**Exercise on films that contain nickel: work function and maximum atomic spin moment**

For this exercise we calculated the work function and maximum atomic spin moment of 7 films that contain nickel with r2SCAN, using VASP 6.6.1, and collected the results in the table. The crystal structures had been relaxed with PBEsol before these calculations.

| crystal | crystal structure | film | work function (eV) | max. spin moment of an atom (μB) |
|---|---|---|---|---|
| MnGaNi2(100) | I4/mmm | 7.5 Å | 4.447 | 4.111 |
| Fe2CoNi(110) | Pmmm | 8.1 Å | 4.944 | 2.992 |
| Co2NiPd(110) | Pmmm | 6.2 Å | 4.887 | 2.062 |
| Co2Ni2PtRu(001) | – | 10 Å, Ru at the surface | 4.913 | 2.019 |
| NiPd3(001) | C2/c | 4.4 Å | 5.071 | 1.183 |
| NiPt(11-20) | WC type | 8.0 Å | 4.882 | 1.072 |
| Ni5Pd(001) | P2/m | 6.1 Å | 4.821 | 0.880 |

Sorting the crystals by work function does not bring any order into the maximum atomic spin moment. Of the crystals in the table, NiPd3(001) has the largest work function, 5.071 eV, and MnGaNi2(100) has the smallest, 4.447 eV.